## A computational survey of minimum optical phonon frequency, volume per atom and maximum zone-centre phonon frequency without LO shift in crystals that contain tellurium

Here I report calculated minimum optical phonon frequency, volume per atom and maximum zone-centre phonon frequency without LO shift for 21 crystals that contain tellurium. All values come from PBE calculations carried out in the unnamed plane-wave code.

```
crystal	structure	min. optical phonon at Γ (cm⁻¹)	volume per atom (Å³)	max. phonon at Γ, no LO shift (cm⁻¹)
Pb6TeSe5	P3m1	19	37.91	141.8
MgCdTe2	R3m	34	35.34	239.3
MgZn2PbTe4	P-4m2	14	34.99	265.9
CdSnPb4Te6	P-3m1	23	33.80	122.9
Ga2Te5	I4/m	59	33.52	219.8
GaInTe3	P6_3/mmc	-97	33.23	196.2
GeBiSbTe4	I-4m2	-112	33.20	100.4
MgZnTe2	R3m	40	31.97	253.0
Zn3Pb3TeSe3S2	P31m	27	30.22	281.2
GeSn2Te2Se	P3m1	47	29.91	155.4
Pb3TeS2	P-3m1	20	29.67	211.7
Mg2Zn3Te3Se2	R3m	30	28.64	306.8
Sn3TeS2	P-3m1	-60	27.41	210.4
NaSc2AgTe4	P4/mmm	-49	26.85	225.5
CrAgTe2	R3m	52	26.50	217.8
Zn3TeS2	I-4m2	60	23.05	290.1
MoTeS	F-43m	79	22.93	417.9
FeTe2	Pnnm	111	21.36	261.7
Zr2Ge2TeO	P4mm	-191	18.93	319.8
RbTe2O6	Fd-3m	38	16.22	541.2
NaSrLaTeO6	F-43m	-219	13.59	750.1
```

I find the largest volume per atom for Pb6TeSe5 and the smallest for NaSrLaTeO6, at 37.91 Å³ and 13.59 Å³ respectively. In general, the volume per atom is smaller where the maximum zone-centre phonon frequency without LO shift is higher, although the trend is not strict. An exception is found for MgZn2PbTe4 and Sn3TeS2: the maximum zone-centre phonon frequency without LO shift of MgZn2PbTe4 is higher (265.9 cm⁻¹ against 210.4 cm⁻¹), yet its volume per atom is larger (34.99 Å³ against 27.41 Å³).

With PBE, calculated volumes generally come out slightly above measurement, which makes the densities slightly too low. Where a phonon frequency in this table is negative, it represents an imaginary mode. I take this as evidence that the structure is not stable in this form.